Using AM05 in VASP 6.6.1, we computed the effective electron mass and minimum direct gap of 7 crystals of space group P4/mmm. The table summarizes what came out. The structures used here were first relaxed with r2SCAN. The tabulated values were then calculated on those fixed structures. The mean atomic mass in the table is not a calculated result. It follows directly from the formula.

| crystal | electron mass (mₑ) | mean atomic mass (u) | minimum direct gap (eV) |
|---|---|---|---|
| BaCaTi2O6 | 0.57 | 37 | 2.0 |
| BaCaZr2O6 | 0.50 | 46 | 3.5 |
| KLaZr2O6 | 0.58 | 46 | 3.2 |
| Sr2ZrSnO6 | 0.32 | 48 | 3.0 |
| BaCaSn2O6 | 0.19 | 51 | 2.0 |
| Ba2ZrSnO6 | 0.31 | 58 | 2.6 |
| BaCaHf2O6 | 0.48 | 63 | 3.9 |

The table shows an inverse tendency between effective electron mass and mean atomic mass. A larger effective electron mass mostly comes with a lower mean atomic mass. BaCaHf2O6 and BaCaSn2O6 go against this tendency. The effective electron mass of BaCaHf2O6 (0.48 mₑ) is larger than that of BaCaSn2O6 (0.19 mₑ), yet its mean atomic mass (63 u) is higher than the mean atomic mass of BaCaSn2O6 (51 u).

Calculations of this kind do not tell us whether all of these crystals can be made, and some of them exist only on paper.